# Table of crystals with the Heusler structure with net spin moment per atom, density of states near the Fermi level and degree of spin polarisation near the Fermi level

Here are 12 crystals with the Heusler structure with their net spin moment per atom, density of states near the Fermi level and degree of spin polarisation near the Fermi level. These values come from PBEsol calculations run in FLEUR MaX-R8.1. The crystal structures were relaxed beforehand with PBE, not with the method used for these values.

| crystal | net moment per atom (μB) | DOS within 0.2 eV of the Fermi level (states/eV per atom) | degree of spin polarisation (%) |
|---|---|---|---|
| MnNi2Ge | 0.982 | 0.68 | 24 |
| MnInNi2 | 1.065 | 0.69 | 34 |
| LiNdHg2 | 0.970 | 2.26 | 60 |
| TiMnCo2 | 1.234 | 0.49 | 61 |
| TiCo2Bi | 0.431 | 1.34 | 64 |
| MnGaCo2 | 1.032 | 0.60 | 68 |
| TiAl2Co | 0.344 | 0.99 | 74 |
| Mn2FeIr | 1.761 | 0.95 | 81 |
| LiErHg2 | 0.616 | 4.58 | 85 |
| MnFe2Ge | 0.757 | 1.05 | 93 |
| MnCo2Ge | 1.251 | 0.33 | 95 |
| MnCo2Si | 1.250 | 0.31 | 99 |

The highest density of states near the Fermi level in the table belongs to LiErHg2 (4.58 states/eV per atom). The lowest belongs to MnCo2Si (0.31 states/eV per atom). On the whole, net spin moment per atom and density of states near the Fermi level move in opposite directions here. Where the net spin moment per atom is larger, the density of states near the Fermi level is usually lower. For LiNdHg2 and TiAl2Co, the net spin moment per atom is 0.970 μB and 0.344 μB, and the density of states near the Fermi level is 2.26 states/eV per atom and 0.99 states/eV per atom. Here the crystal with the larger net spin moment per atom has the higher density of states near the Fermi level, against the tendency. Splitting the table helps here: 8 crystals contain manganese, with a mean density of states near the Fermi level of 0.64 states/eV per atom, while the others average 2.29 states/eV per atom.